# Computed minimum direct gaps of crystals of space group P2_1 that contain oxygen

The minimum direct gaps given here for 7 crystals of space group P2_1 that contain oxygen were obtained by calculation, using PBE as implemented in Quantum ESPRESSO 7.5. The calculations use structures that had first been relaxed with PBEsol. The mean atomic mass needs no calculation. It is given by the formula of each crystal.

```
crystal,minimum direct gap (eV),mean atomic mass (u)
SiO2,5.632,20.0
WMoO6,1.326,47.0
SiGeO4,4.228,27.5
HfTiO4,2.796,48.4
TiGeO4,4.110,30.7
YTaO4,3.392,55.6
SnSiO4,2.675,35.1
```

SiO2 has the largest minimum direct gap in this set, 5.632 eV, while WMoO6 has the smallest, 1.326 eV. Looking at the minimum direct gap and the mean atomic mass side by side, one tends to fall as the other rises. YTaO4 and WMoO6 go against this tendency. The minimum direct gap of YTaO4 (3.392 eV) is larger than that of WMoO6 (1.326 eV), yet its mean atomic mass (55.6 u) is higher than the mean atomic mass of WMoO6 (47.0 u). If the table is split into the 3 crystals that contain silicon and the rest, the mean minimum direct gap is 4.178 eV for the first group and 2.906 eV for the second.